**Calculated net spin moment per atom, density of states near the Fermi level and degree of spin polarisation near the Fermi level of crystals of space group Pmmm**

For 8 crystals of space group Pmmm, we calculated the net spin moment per atom, density of states near the Fermi level and degree of spin polarisation near the Fermi level with PBEsol, using GPAW, and gathered the results in the table. For the geometry, an earlier relaxation with PBE was used. Mean atomic masses need no calculations of this kind, since the formula fixes them.

| crystal | net moment per atom (μB) | mean atomic mass (u) | DOS within 0.2 eV of the Fermi level (states/eV per atom) | degree of spin polarisation (%) |
|---|---|---|---|---|
| FeCoNiPt | 1.4 | 92.14 | 0.75 | 50.03 |
| Fe2Co3Au3 | 1.4 | 109.92 | 0.85 | 64.53 |
| Fe2Co3Pt3 | 1.5 | 109.22 | 0.90 | 55.30 |
| MnFe2Co | 2.0 | 56.39 | 0.97 | 53.01 |
| MnFePdPt | 1.9 | 103.07 | 1.06 | 55.38 |
| Mn2Fe2Ni3Pd | 1.8 | 63.01 | 1.11 | 43.92 |
| MnFeNiPt | 1.8 | 91.14 | 1.13 | 34.21 |
| CoAgRu2 | 0.3 | 92.24 | 1.41 | 11.12 |

Of all the crystals here, Fe2Co3Au3 has the highest degree of spin polarisation near the Fermi level (64.53 %) and CoAgRu2 the lowest (11.12 %). Look down the table and a trend appears: crystals whose degree of spin polarisation near the Fermi level is higher usually have a density of states near the Fermi level that is lower. MnFePdPt and FeCoNiPt go against this trend. MnFePdPt has the higher degree of spin polarisation near the Fermi level (55.38 % against 50.03 %), yet its density of states near the Fermi level is higher, at 1.06 states/eV per atom against 0.75 states/eV per atom.